## Computed maximum atomic spin moment and mean nearest-neighbour distance of crystals of space group P-4m2 that contain palladium

Calculations with PBEsol in VASP 6.6.1 provided the maximum atomic spin moment and mean nearest-neighbour distance of the 9 crystals of space group P-4m2 that contain palladium collected in the following table.

| crystal | max. spin moment of an atom (μB) | mean nearest-neighbour distance (Å) |
|---|---|---|
| FeCo2Ni4Pd | 2.6 | 2.463 |
| MnCo2Ni4Pd | 2.9 | 2.485 |
| Mg3Co8Pd | 1.5 | 2.491 |
| FeCoNi3Pd3 | 3.0 | 2.552 |
| MnFe3CoPd3 | 3.6 | 2.561 |
| VFeNi3Pd3 | 3.1 | 2.568 |
| AlFeCo3Pd3 | 3.0 | 2.570 |
| AlFeNi3Pd3 | 3.1 | 2.573 |
| Ti2MnAl2FePd2 | 1.0 | 2.588 |

The values given here reveal no systematic dependence of the mean nearest-neighbour distance on the maximum atomic spin moment.